# Gap between filled and empty levels and substitution energy of nitrogen-doped crystals that contain oxygen

The table below lists the gap between filled and empty levels and substitution energy of 8 nitrogen-doped crystals that contain oxygen, all calculated with PBEsol in Quantum ESPRESSO 7.5.

```
crystal	crystal structure	defect	gap between filled and empty levels (eV)	substitution energy (eV)
LiBO2	P2_1/c	N-doped, cell of 32 atoms	1.29	5.33
LiAlO2	R-3m	N-doped, −0.75% biaxial strain in the (0001) plane, cell of 28 atoms	0.46	5.92
Si3GeO8	Cmmm	N-doped, cell of 24 atoms	0.45	4.57
Ba3Sr3P4O16	C2/m	N-doped, cell of 26 atoms	0.42	5.23
LiGaO2	R-3m	N-doped, cell of 28 atoms	0.40	5.16
In2PO5	P-1	N-doped, cell of 32 atoms	0.35	4.34
IClO	R-3	N-doped, cell of 36 atoms	0.00	3.22
MgZn3O4	Pm-3m	N-doped, cell of 32 atoms	0.00	4.65
```

On the whole, a larger gap between filled and empty levels goes along with a higher substitution energy in this set. One pair that goes against the trend is N-doped Si3GeO8 and N-doped LiGaO2. The gap between filled and empty levels is 0.45 eV for N-doped Si3GeO8 and 0.40 eV for N-doped LiGaO2, while the substitution energy is 4.57 eV and 5.16 eV, so the substitution energy of N-doped Si3GeO8 is lower despite its larger gap between filled and empty levels.